# The band gaps of crystals that contain cadmium

Using Quantum ESPRESSO at the LDA level, we obtain the band gaps for 14 crystals that contain cadmium. The table below summarizes them. The crystal structures used here come from an earlier relaxation with PBE+D3(BJ). The mean atomic mass does not come from the calculations. It follows directly from the formula.

| crystal | structure | mean atomic mass (u) | band gap (eV) |
|---|---|---|---|
| CdPbI4 | P2/m | 137.9 | 1.89 |
| MgCdI2Br2 | Pmm2 | 91.7 | 1.99 |
| CdHgBr2Cl2 | Pm | 90.6 | 1.60 |
| CdPbO2 | P4mm | 87.9 | 1.33 |
| HfIn2CdO4 | P-3m1 | 73.1 | 0.00 |
| CdSn5O6 | Pmm2 | 66.8 | 0.00 |
| CdSnO2 | P2_1/m | 65.8 | 0.45 |
| In2CdSnO4 | P-3m1 | 65.6 | 0.00 |
| HfCdCl6 | R3 | 63.0 | 3.46 |
| CdGeS2 | I4/mcm | 62.3 | 0.00 |
| CdPtF6 | R-3m | 52.7 | 2.19 |
| MgCdS10 | C2/m | 38.1 | 0.54 |
| CdH2O2 | P-3m1 | 29.3 | 1.46 |
| CaCdH4O4 | P2/m | 22.1 | 2.44 |

Across the table, the band gap and the mean atomic mass vary without a recognizable pattern.